# Results for crystals of space group I4/mmm: mean nearest-neighbour distance, Poisson's ratio and transverse speed of sound

The table below lists the mean nearest-neighbour distance, Poisson's ratio and transverse speed of sound of 15 crystals of space group I4/mmm, calculated with PET-OMat-S in UPET.

```
crystal     mean nearest-neighbour distance (Å)  Poisson's ratio  transverse speed of sound (km/s)
Cr2Al                                    2.4919             0.14                              4.21
ZrHf2TiN4                                2.2259             0.27                              3.67
Co4Pd                                    2.4743             0.27                              3.03
Ti2VN3                                   2.0711             0.26                              5.22
Mn4Pt5                                   2.7254             0.34                              1.89
Mg3H2Cl4                                 2.1469             0.27                              2.79
Nb7Ru                                    2.8279             0.40                              2.10
Ga2FeNi5N2                               2.0446             0.35                              2.81
Co2NiPt5                                 2.7019             0.31                              2.30
MnNi4                                    2.4712             0.18                              3.24
Al2NiPt5                                 2.7220             0.32                              2.30
FeCo8                                    2.4593             0.29                              3.13
WGe2                                     2.6950             0.20                              3.24
MnNi2Cu2                                 2.5010             0.29                              2.66
Sc5In2N7                                 2.2526             0.22                              4.76
```

In terms of transverse speed of sound, the extremes are Ti2VN3 (5.22 km/s) and Mn4Pt5 (1.89 km/s). Crystals with a higher Poisson's ratio generally have a lower transverse speed of sound, although the trend is not without exceptions. Compare Ti2VN3 with MnNi4: the former has the higher Poisson's ratio, at 0.26 against 0.18, but its transverse speed of sound of 5.22 km/s is higher than the 3.24 km/s of MnNi4. The comparison of Ga2FeNi5N2 with Co2NiPt5 also runs counter to the trend. With 0.35, Ga2FeNi5N2 has the higher Poisson's ratio (the value for Co2NiPt5 is 0.31), but its transverse speed of sound of 2.81 km/s is higher than the 2.30 km/s obtained for Co2NiPt5. The 4 crystals that contain nitrogen have a mean transverse speed of sound of 4.12 km/s, compared with 2.81 km/s for the rest.